The table lists the minimum direct gaps of 11 crystals of three elements, calculated with HSE06 in VASP 6.6.1. Structures come from an earlier relaxation with PBEsol. Mean atomic masses come directly from the formulas, not from the calculations.

| crystal | mean atomic mass (u) | minimum direct gap (eV) |
|---|---|---|
| ScAgTe2 (R3m) | 102 | 1.8 |
| AlIn3As4 (P-43m) | 84 | 1.1 |
| In5As2P3 (I-4m2) | 82 | 1.0 |
| Ga3AlAs4 (R3m) | 67 | 1.6 |
| Hf3GeO8 (P-4m2) | 61 | 2.6 |
| LiAsSe2 (Cc) | 60 | 0.9 |
| Al2BAs3 (Imm2) | 48 | 1.8 |
| YGaN2 (I4_1/amd) | 47 | 2.7 |
| Sn2CO6 (C222) | 38 | 3.6 |
| LiZnN (half-Heusler) | 29 | 1.9 |
| Si2CO6 (C2) | 18 | 8.4 |

Crystals with a higher mean atomic mass mostly have a smaller minimum direct gap. An exception appears with ScAgTe2, whose mean atomic mass of 102 u exceeds that of LiAsSe2 (60 u). Its minimum direct gap, 1.8 eV, is nevertheless larger than that of LiAsSe2, 0.9 eV. Si2CO6 has the largest minimum direct gap, at 8.4 eV. LiAsSe2 has the smallest, at 0.9 eV.